Calculated volume per atom and formation energy for crystals of space group P4/mmm that contain molybdenum

The values of volume per atom and formation energy below were calculated, not measured. They cover 13 crystals of space group P4/mmm that contain molybdenum and were obtained with LDA in GPAW 26.7.0. Unlike the other columns, the mean atomic mass follows from the formula and was not calculated.

| crystal | volume per atom (Å³) | formation energy (eV/atom) | mean atomic mass (u) |
|---|---|---|---|
| TaMo2 | 15.627 | -0.1555 | 124.3 |
| NbMo2 | 15.601 | -0.1063 | 94.9 |
| Nb2RuMo | 15.494 | -0.2165 | 95.7 |
| WMo2 | 15.116 | -0.0090 | 125.2 |
| Ti2RuMo | 14.317 | -0.4224 | 73.2 |
| Nb2VMoSi8 | 13.482 | -0.5272 | 46.4 |
| Ta2VMoSi8 | 13.455 | -0.5002 | 61.1 |
| Ti2VMoSi8 | 13.181 | -0.5058 | 38.9 |
| WMoSi4 | 13.126 | -0.5036 | 65.4 |
| Cu2RuMo | 12.598 | 0.2810 | 81.0 |
| HfMoN2 | 10.413 | -1.3189 | 75.6 |
| TaMoN2 | 9.951 | -0.9174 | 76.2 |
| TiMoCN | 9.557 | -0.8853 | 42.5 |

Of all entries, TaMo2 has the largest volume per atom (15.627 Å³). TiMoCN has the smallest (9.557 Å³). The volume per atom and the formation energy tend to rise together.

The tendency does not hold for Ti2RuMo and Cu2RuMo. Ti2RuMo has a larger volume per atom (14.317 Å³ vs. 12.598 Å³). Its formation energy is nonetheless lower (-0.4224 eV/atom vs. 0.2810 eV/atom). Averaged over the 3 crystals that contain nitrogen, the volume per atom is 9.974 Å³. The remaining crystals give 14.200 Å³.

With LDA, calculated volumes are usually a little too small. The densities are correspondingly a little too high.